# Computed lattice parameter a, transverse speed of sound, formation energy and Poisson's ratio for a set of crystals with the zinc-blende structure

The table below lists the lattice parameter a, transverse speed of sound, formation energy and Poisson's ratio of 13 crystals with the zinc-blende structure, all calculated with PET-OMAD-S in UPET 0.3.1.

| crystal | a (Å) | transverse speed of sound (km/s) | formation energy (eV/atom) | Poisson's ratio |
|---|---|---|---|---|
| HgTe | 6.5212 | 1.1 | −0.13 | 0.39 |
| GaBi | 6.3260 | 1.4 | 0.06 | 0.33 |
| GeSn | 6.1101 | 2.1 | 0.03 | 0.28 |
| InAs | 6.0925 | 2.2 | −0.20 | 0.29 |
| CdSe | 6.0838 | 1.6 | −0.57 | 0.37 |
| SiSn | 5.9934 | 2.6 | 0.14 | 0.27 |
| PdTe | 5.9717 | 0.9 | −0.09 | 0.47 |
| GaP | 5.4384 | 3.3 | −0.40 | 0.26 |
| BSb | 5.2232 | 3.4 | 0.36 | 0.21 |
| BeSe | 5.1313 | 3.4 | −0.81 | 0.22 |
| InN | 4.9907 | 2.7 | −0.01 | 0.33 |
| BeS | 4.8397 | 5.1 | −1.11 | 0.22 |
| NbC | 4.8027 | 3.0 | 0.04 | 0.38 |

Of the crystals in the table, BSb has the highest formation energy, at 0.36 eV/atom, and BeS the lowest, at −1.11 eV/atom. No clear connection between the transverse speed of sound and the formation energy emerges from these data.